### Crystals of three elements: calculated maximum zone-centre phonon frequency without LO shift, bulk modulus and Poisson's ratio

The values below are maximum zone-centre phonon frequency without LO shift, bulk modulus and Poisson's ratio of 8 crystals of three elements, computed with EAM as implemented in LAMMPS 22 Jul 2025.

| crystal | structure | max. phonon at Γ, no LO shift (cm⁻¹) | bulk modulus (GPa) | Poisson's ratio |
|---|---|---|---|---|
| Fe2PdPt5 | I4/mmm | 225 | 269.83 | 0.370 |
| TaW3Mo | Fmm2 | 239 | 275.70 | 0.300 |
| NiCu2Ag | P4mm | 246 | 112.88 | 0.381 |
| TaW6Mo | P2/m | 251 | 287.01 | 0.291 |
| Fe5Co4Ni | P4/mmm | 286 | 174.42 | 0.339 |
| Co4NiPt2 | C2/m | 286 | 191.22 | 0.365 |
| Co2NiPt | C2/m | 289 | 193.62 | 0.365 |
| Fe3CoPt2 | P3m1 | 291 | 173.44 | 0.381 |

The 4 crystals that contain platinum have a mean Poisson's ratio of 0.370, the others a mean of 0.328. Where the Poisson's ratio is higher, the bulk modulus is usually lower. Compare Fe2PdPt5 and Fe5Co4Ni: the Poisson's ratio is 0.370 for Fe2PdPt5 and 0.339 for Fe5Co4Ni, yet the bulk modulus of Fe2PdPt5, 269.83 GPa, is higher than that of Fe5Co4Ni, 174.42 GPa.